This section reports the density and volume per atom of 18 crystals of space group I4/mmm. The values were computed at the PBE level using the unnamed plane-wave code. The mean atomic mass is not a calculated result. It follows directly from the chemical formula.

| crystal | mean atomic mass (u) | density (g/cm³) | volume per atom (Å³) |
|---|---|---|---|
| Ti5Si | 44.57 | 3.80 | 19.5 |
| YRh4Ru2 | 100.38 | 10.44 | 16.0 |
| In4B2As | 79.40 | 5.42 | 24.3 |
| Li2B2C | 9.50 | 1.91 | 8.2 |
| Al3C | 23.24 | 2.86 | 13.5 |
| V2O5 | 25.98 | 2.77 | 15.6 |
| Zn2P | 53.91 | 5.62 | 15.9 |
| Mg3B2 | 18.91 | 1.74 | 18.1 |
| CdF2 | 50.14 | 6.07 | 13.7 |
| ScPb2 | 153.12 | 9.37 | 27.1 |
| BiH | 104.99 | 10.14 | 17.2 |
| ZrHf2 | 149.40 | 11.01 | 22.5 |
| Mg2Zn3O5 | 32.47 | 5.42 | 10.0 |
| LaH | 69.96 | 6.35 | 18.3 |
| Cd2HgTe3 | 134.70 | 7.75 | 28.9 |
| Be6S | 12.30 | 2.09 | 9.8 |
| Mg2B | 19.81 | 2.15 | 15.3 |
| NbP3 | 46.46 | 5.20 | 14.8 |

Where the mean atomic mass is higher, the volume per atom is mostly larger too. The tendency does not hold for CdF2 and Mg3B2. Of the two, CdF2 has the higher mean atomic mass, at 50.14 u compared with 18.91 u. Its volume per atom, however, is smaller: 13.7 Å³ compared with 18.1 Å³. The volume per atom ranges from 8.2 Å³ for Li2B2C to 28.9 Å³ for Cd2HgTe3.